Calculated electron affinity and ionisation energy for films that contain sulfur

I ran HSEsol calculations in VASP for 11 films that contain sulfur. The table gives their electron affinity and ionisation energy. The structures were not relaxed with the method used here. That step was done with PBEsol.

<table>
<tr><th>crystal</th><th>crystal structure</th><th>film</th><th>electron affinity (eV)</th><th>ionisation energy (eV)</th></tr>
<tr><td>Cs2LiVS4(100)</td><td>Fddd</td><td>7.3 Å</td><td>3.6</td><td>3.8</td></tr>
<tr><td>GeS(11-20)</td><td>R3m</td><td>15.0 Å</td><td>4.0</td><td>5.1</td></tr>
<tr><td>Pb2TeS(11-20)</td><td>R-3m</td><td>8.7 Å</td><td>3.5</td><td>5.1</td></tr>
<tr><td>Al6SeC3S2(10-10)</td><td>P31m</td><td>15.5 Å</td><td>3.0</td><td>5.2</td></tr>
<tr><td>ScInS2(11-20)</td><td>–</td><td>7 Å, S at the surface</td><td>3.9</td><td>5.3</td></tr>
<tr><td>CdHgSeS(11-20)</td><td>R3m</td><td>6.4 Å</td><td>4.2</td><td>6.2</td></tr>
<tr><td>GaInS2(100)</td><td>Pmn2_1</td><td>7.6 Å</td><td>4.5</td><td>6.3</td></tr>
<tr><td>Cd2HgSeS2(11-20)</td><td>P3m1</td><td>4.2 Å</td><td>3.7</td><td>6.3</td></tr>
<tr><td>Zn2SeS(11-20)</td><td>R3m</td><td>7.8 Å</td><td>3.3</td><td>6.6</td></tr>
<tr><td>MgZn2S3(11-20)</td><td>R3m</td><td>3.8 Å</td><td>2.8</td><td>7.2</td></tr>
<tr><td>Y6Sc3Al3S4O14(11-20)</td><td>–</td><td>8 Å, S at the surface</td><td>3.5</td><td>8.0</td></tr>
</table>

In this set, the electron affinity doesn't follow the ionisation energy in any clear direction.